This table holds distance to the site's neighbours and change in volume per atom of 18 silver-doped crystals that contain oxygen. Each value is a PET-OMat-S result from UPET 0.3.1.

| crystal | crystal structure | defect | mean distance to neighbours (Å) | change in volume (%) |
|---|---|---|---|---|
| Na5AuSO2 | P4/mmm | Ag-doped, cell of 36 atoms | 2.0295 | 0.04 |
| TiO2 | I4_1/amd | Ag-doped, cell of 30 atoms | 2.0768 | 2.50 |
| BaCu2O2 | I4_1/amd | Ag-doped, cell of 30 atoms | 2.0883 | 1.11 |
| CaNi4O8 | R-3m | Ag-doped, cell of 26 atoms | 2.0981 | 4.39 |
| SnO2 | Pbcn | Ag-doped, cell of 24 atoms | 2.1280 | 0.11 |
| ZnAl2O4 | spinel | Ag-doped, cell of 56 atoms | 2.1470 | 1.65 |
| Mg2ZnCd3O6 | Cm | Ag-doped, cell of 24 atoms | 2.2203 | -1.18 |
| MgZn3O4 | P3m1 | Ag-doped, cell of 32 atoms | 2.2354 | 1.97 |
| Mg2GeO4 | spinel | Ag-doped, cell of 56 atoms | 2.2394 | 1.46 |
| Mg2Zn3O5 | Imm2 | Ag-doped, cell of 30 atoms | 2.2508 | 2.07 |
| MgZn2CdO4 | Amm2 | Ag-doped, cell of 32 atoms | 2.2531 | -0.65 |
| MgZn2O3 | P3m1 | Ag-doped, cell of 36 atoms | 2.2746 | 1.70 |
| MgZnO2 | Pmc2_1 | Ag-doped, cell of 32 atoms | 2.2746 | 1.93 |
| ZnO | wurtzite | Ag-doped, cell of 36 atoms | 2.2755 | 1.69 |
| Mg2Zn3CdO6 | P3m1 | Ag-doped, cell of 36 atoms | 2.2886 | 1.71 |
| BiFeO3 | R3c | Ag-doped, cell of 30 atoms | 2.3516 | -1.41 |
| CdSnO3 | R32 | Ag-doped, cell of 30 atoms | 2.3762 | -0.09 |
| CdSO4 | Pmn2_1 | Ag-doped, cell of 24 atoms | 2.4021 | 0.31 |

No clear link between distance to the site's neighbours and change in volume per atom appears here.